**Band gap, mean nearest-neighbour distance and net spin moment per atom of films with (11-20) faces**

Here we have 7 films with (11-20) faces, and for each one the table lists the band gap, mean nearest-neighbour distance and net spin moment per atom, which we calculated with PBEsol in VASP 6.6.1.

\begin{tabular}{lrrrrr}
\hline
crystal & crystal structure & film & band gap (eV) & mean nearest-neighbour distance (Å) & net moment per atom (μB) \\
\hline
TiSbO3(11-20) & R3m & 8.5 Å & 0.0 & 1.9159 & 0.2 \\
NiCu(11-20) & R-3m & 6.2 Å & 0.0 & 2.3943 & 0.2 \\
NiPt(11-20) & WC type & 9.4 Å & 0.0 & 2.4901 & 0.5 \\
ZnCo(11-20) & WC type & 6.4 Å & 0.0 & 2.3760 & 0.7 \\
CoAg(11-20) & WC type & 8.0 Å & 0.0 & 2.4338 & 0.8 \\
CrSe(11-20) & NiAs type & 5.5 Å & 0.0 & 2.4777 & 1.7 \\
Cr3Te2Se(11-20) & P-6m2 & 3.8 Å & 0.0 & 2.5896 & 2.0 \\
\hline
\end{tabular}

For mean nearest-neighbour distance, the two ends are Cr3Te2Se(11-20) at 2.5896 Å and TiSbO3(11-20) at 1.9159 Å. Now compare net spin moment per atom with mean nearest-neighbour distance: crystals with a larger net spin moment per atom mostly have a larger mean nearest-neighbour distance too. Not every crystal fits, though. CoAg(11-20) has a net spin moment per atom of 0.8 μB against 0.5 μB for NiPt(11-20), but its mean nearest-neighbour distance, at 2.4338 Å, is smaller than the 2.4901 Å of NiPt(11-20).